**A table of maximum gap near the Fermi level and maximum shift of a host atom for lithium interstitials in crystals that contain sulfur**

The maximum gap near the Fermi level and maximum shift of a host atom in this table came from r2SCAN calculations run in the unnamed plane-wave code, one for each of the 7 lithium interstitials in crystals that contain sulfur.

```
crystal	crystal structure	defect	max. gap near the Fermi level (eV)	max. shift of a host atom (Å)
ZnS	wurtzite	Li interstitial, cell of 37 atoms	2.8	0.14
ZnCd5Se3S3	P3m1	Li interstitial, cell of 49 atoms	1.3	0.14
SrSO3	P2_1/m	Li interstitial, cell of 31 atoms	4.5	0.26
Cd5Se4S	Imm2	Li interstitial, cell of 31 atoms	1.1	0.14
PbSO3	P2_1/m	Li interstitial, cell of 41 atoms	3.5	0.53
Tl3AsSe2S	Cm	Li interstitial, cell of 29 atoms	0.9	1.08
BaAl2Se2S2	Cccm	Li interstitial, cell of 43 atoms	3.2	0.12
```

Knowing the maximum gap near the Fermi level of a crystal in this set told us little about its maximum shift of a host atom.